The table lists the calculated ionisation energy and band gap of 9 films that contain potassium, obtained with PBE in the unnamed plane-wave code.

| crystal | crystal structure | film | ionisation energy (eV) | band gap (eV) |
|---|---|---|---|---|
| KAlF4(100) | I-4m2 | 18.3 Å | 8.881 | 6.098 |
| K3Na2Cl5(110) | – | 11 Å, Na at the surface | 6.319 | 3.902 |
| KCl(110) | – | 11 Å, K at the surface | 5.774 | 4.294 |
| KYS2(11-20) | R-3m | 8.1 Å | 4.710 | 2.527 |
| K2NaAlAs2(010) | Ibam | 7.6 Å | 1.990 | 0.643 |
| K2MgMnF6(110) | C2/m | 6.2 Å | 3.844 | 2.154 |
| K2PtC2(11-20) | P-3m1 | 7.8 Å | 2.627 | 0.382 |
| RbKY2F8(11-20) | – | 8 Å, Rb at the surface | 7.528 | 6.384 |
| KBrO3(11-20) | R3m | 12.1 Å | 6.540 | 4.296 |

The band gap broadly follows the ionisation energy: crystals whose ionisation energy is higher mostly have a larger band gap. The tendency does not hold for KAlF4(100) and RbKY2F8(11-20): the ionisation energy of KAlF4(100) is higher (8.881 eV against 7.528 eV), while its band gap is smaller (6.098 eV against 6.384 eV). The ionisation energy ranges from 1.990 eV for K2NaAlAs2(010) to 8.881 eV for KAlF4(100). Averaged over the 3 crystals that contain fluorine, the ionisation energy is 6.751 eV, compared with 4.660 eV for the rest.